Below are the Debye temperature and density for 12 crystals with the rock-salt structure that contain sulfur. All values are my own calculations, done with PBEsol in GPAW.

```
crystal  elastic Debye temperature (K)  density (g/cm³)
MgS                             576.05            2.694
ScS                             518.88            3.753
CaS                             462.80            2.670
ZrS                             420.72            5.957
ZnS                             419.00            5.125
MnS                             411.66            4.766
SrS                             336.32            3.715
LaS                             313.25            5.793
CdS                             309.19            6.125
LuS                             292.68            9.178
SnS                             291.03            5.314
HgS                             185.94            9.460
```

On the whole, the Debye temperature is lower where the density is higher. I note ZrS against SrS as an exception: the density is 5.957 g/cm³ vs. 3.715 g/cm³, so the density of ZrS is higher, while its Debye temperature, 420.72 K, is higher than the 336.32 K I get for SrS.